Point defects in crystals that contain aluminium: distance to the site's neighbours, gap between filled and empty levels, change in volume per atom and substitution energy

The table below lists the distance to the site's neighbours, gap between filled and empty levels, change in volume per atom and substitution energy of 8 point defects in crystals that contain aluminium, all calculated with PBEsol in VASP 6.6.1.

| crystal | crystal structure | defect | mean distance to neighbours (Å) | gap between filled and empty levels (eV) | change in volume (%) | substitution energy (eV) |
|---|---|---|---|---|---|---|
| Al5GaAs6 | Pmm2 | P-doped, cell of 24 atoms | 2.3865 | 1.308 | -0.98 | -0.2 |
| Al2AsP | R3m | N-doped, cell of 28 atoms | 1.9951 | 1.031 | -4.63 | -0.3 |
| AlGaAsP | R3m | In-doped, cell of 28 atoms | 2.5580 | 0.986 | 1.53 | 0.8 |
| AlB2Sb2As | P3m1 | P-doped, cell of 24 atoms | 1.9765 | 0.563 | -1.04 | -0.6 |
| Al4GaP5 | I-4 | Ge-doped, cell of 30 atoms | 2.4352 | 0.000 | 1.03 | 2.4 |
| MgAlGaO4 | Imma | Cu-doped, cell of 28 atoms | 1.9635 | 0.000 | -0.18 | 5.2 |
| Ga3AlN4 | Pm | Si-doped, cell of 32 atoms | 1.7813 | 0.000 | 0.04 | 0.3 |
| Sc3AlN4 | R-3m | Ge-doped, cell of 32 atoms | 2.0990 | 0.000 | 0.10 | 2.9 |

If the table is divided into the 4 crystals that contain arsenic and the others, the mean gap between filled and empty levels of the two groups is 0.972 eV and 0.000 eV respectively. In general, the gap between filled and empty levels is smaller where the substitution energy is higher, with some exceptions. The comparison of P-doped Al5GaAs6 with P-doped AlB2Sb2As runs against this pattern. Although P-doped Al5GaAs6 has a higher substitution energy (-0.2 eV versus -0.6 eV), its gap between filled and empty levels of 1.308 eV is larger than that of P-doped AlB2Sb2As (0.563 eV). The defect energies are for neutral defects, with atoms exchanged with the pure elements.